**Crystals that contain tantalum and their calculated transverse speed of sound, density of states near the Fermi level and shear modulus**

The values in the table come from LDA calculations in SIESTA 5.4.2 and give the transverse speed of sound, density of states near the Fermi level and shear modulus of 7 crystals that contain tantalum.

```
crystal	structure	transverse speed of sound (km/s)	DOS within 0.2 eV of the Fermi level (states/eV per atom)	shear modulus (GPa)
TaNbGe2	P4/mmm	2.5	0.669	65.16
HfTaGe2	P4/mmm	2.4	0.486	66.80
TaW	CsCl type	2.2	0.629	91.11
TaAl3	I4/mmm	4.0	0.146	116.48
Ta3W5	Pmmm	2.5	0.472	119.21
Hf3TaC4	Pm-3m	4.0	0.180	217.61
TaC	rock salt	4.1	0.304	245.30
```

The density of states near the Fermi level ranges from 0.146 states/eV per atom for TaAl3 to 0.669 states/eV per atom for TaNbGe2. Crystals with a higher transverse speed of sound tend to have a lower density of states near the Fermi level, though the relation is not strict. An exception is TaNbGe2: its transverse speed of sound of 2.5 km/s is higher than that of HfTaGe2 (2.4 km/s), while its density of states near the Fermi level of 0.669 states/eV per atom is higher than that of HfTaGe2 (0.486 states/eV per atom).